Volume per atom, density of states near the Fermi level and density of crystals of space group Imm2

Below are the volume per atom, density of states near the Fermi level and density of 12 crystals of space group Imm2. All values come from PBEsol calculations run in VASP.

```
crystal,volume per atom (Å³),DOS within 0.2 eV of the Fermi level (states/eV per atom),density (g/cm³)
HfSi2Ge2C,18.3,0.4,5.9
TaNbVC3,10.3,0.4,9.7
BiSb3Te4Se2,29.2,0.6,7.1
SrSn2PbSe6,27.9,0.3,6.0
TaNbCrC3,10.3,0.4,9.7
Zr2Hf2CN3,11.8,0.3,10.4
CoNiPtSi6,13.7,0.2,6.5
B5As2N3,8.6,0.0,4.8
FeCoPd,12.3,1.1,10.0
Zr3Hf2SiCN3,13.2,0.3,9.0
Ga3Bi2As,28.4,0.1,6.8
Zn4CuO5,11.7,0.4,5.7
```

At 29.2 Å³, the volume per atom of BiSb3Te4Se2 is the largest in the table. The smallest is that of B5As2N3, at 8.6 Å³. Here the volume per atom shows no consistent relation to the density. All densities here are computed as mean atomic mass over volume per atom. Mass is taken in u, volume in Å³, and the result is multiplied by 1.6605 to give g/cm³. HfSi2Ge2C and SrSn2PbSe6 show that a similar density need not mean a similar volume per atom. The densities are 5.9 g/cm³ and 6.0 g/cm³, the volumes per atom 18.3 Å³ and 27.9 Å³.